Crystals that contain magnesium: band gaps

This section reports the band gaps of 10 crystals that contain magnesium. The values were computed at the PBE level using CP2K 2026.2. Structural relaxation preceded these calculations and was done with PBEsol. The mean atomic mass requires no calculation of the crystal. It is fixed by the composition.

| crystal | mean atomic mass (u) | band gap (eV) |
|---|---|---|
| BaMg2Pb2 (P4/nmm) | 120.07 | 0.0 |
| MgZn2Te2Se (Imm2) | 81.54 | 1.2 |
| MgZnAgSi (F-43m) | 56.41 | 0.0 |
| Mg2Zn2SeS3 (P3m1) | 44.32 | 1.9 |
| MgNb2O6 (P2_12_12) | 34.01 | 2.9 |
| Mg2MnS3 (I-4m2) | 33.29 | 2.3 |
| MgZnO2 (Cm) | 30.42 | 2.0 |
| Mg3TeO6 (R-3) | 29.65 | 3.0 |
| Li2MgGeO4 (C2/m) | 21.85 | 3.5 |
| MgF2 (P4_2/mnm) | 20.77 | 7.0 |

In general, the mean atomic mass falls as the band gap rises, though not in every case. The tendency does not hold for MgNb2O6 and MgZnO2. Of the two, MgNb2O6 has the larger band gap, at 2.9 eV compared with 2.0 eV. Its mean atomic mass, however, is higher: 34.01 u compared with 30.42 u. The 4 crystals that contain zinc have a mean band gap of 1.3 eV. For the others, the mean is 3.1 eV.

Band gaps calculated with PBE are usually smaller than measured ones. Such calculations do not establish that the crystals can be made. Some of them have been described only on paper.